Each of the 9 point defects in crystals that contain zirconium in the table has its density of states near the Fermi level and change in volume per atom listed, as calculated with PBE in VASP 6.6.1.

| crystal | crystal structure | defect | DOS within 0.4 eV of the Fermi level (states/eV per atom) | change in volume (%) |
|---|---|---|---|---|
| ZrHfCN | R3m | 14.3% W | 0.244 | -1.418 |
| Zr2FeB2 | P4/mbm | 12.5% C | 0.444 | -1.211 |
| Zr2Hf3N5 | R-3m | Ta-doped, cell of 30 atoms | 0.329 | -0.860 |
| ZrN | rock salt | Hf-doped, cell of 32 atoms | 0.322 | -0.230 |
| Zr | hcp | 4.17% Hf | 1.099 | -0.174 |
| ScZr3N4 | Pm-3m | C-doped, cell of 32 atoms | 0.290 | 0.542 |
| ZrHf3Ti2N6 | Pm | C-doped, cell of 24 atoms | 0.353 | 0.581 |
| Zr2AlN | P6_3/mmc | Sn-doped, cell of 32 atoms | 0.377 | 0.608 |
| ZrHfN2 | P-6m2 | 12.5% C | 0.251 | 0.950 |

No crystal here exceeds the change in volume per atom of ZrHfN2 with 12.5% C, which is 0.950 %, and none falls below that of ZrHfCN with 14.3% W, which is -1.418 %. In this table, the change in volume per atom and the density of states near the Fermi level are not related in any clear way.